On the mean nearest-neighbour distance and density of crystals of space group P4/mmm

Calculations with UPET 0.3.1 at the PET-OMAD-S level furnish the mean nearest-neighbour distance and density of the 11 crystals of space group P4/mmm collected in the following table. Unlike the other columns, the mean atomic mass is fixed by the formula alone and was not calculated.

```
crystal       mean nearest-neighbour distance (Å)  density (g/cm³)  mean atomic mass (u)
PtMo                                         2.69             16.3                145.52
Ta2CN                                        2.20             15.1                 96.98
VZn2Au                                       2.69             11.0                 94.67
HfPbSO2                                      2.31              8.8                 89.95
Sn2Pb2TeSeS2                                 3.01              7.0                115.31
Rb2TaNbO6                                    2.18              6.9                 54.08
BaPbSe2                                      3.17              6.5                125.62
CsCu4Se3                                     2.56              6.4                 78.00
Y2ScAlO6                                     2.03              5.1                 34.57
K2NbSbO6                                     2.15              5.1                 38.89
KAg                                          3.45              3.8                 73.48
```

The density ranges from 3.8 g/cm³ for KAg to 16.3 g/cm³ for PtMo. The density and the mean atomic mass broadly rise together: where the one is higher, the other is usually higher as well. Compare VZn2Au with BaPbSe2. With 11.0 g/cm³ against 6.5 g/cm³, VZn2Au has a higher density, yet its mean atomic mass of 94.67 u is lower than the 125.62 u of BaPbSe2. Although its atoms are heavier, BaPbSe2 is less dense than VZn2Au. This follows entirely from the volume per atom, which is 32.057 Å³ for BaPbSe2 but only 14.266 Å³ for VZn2Au.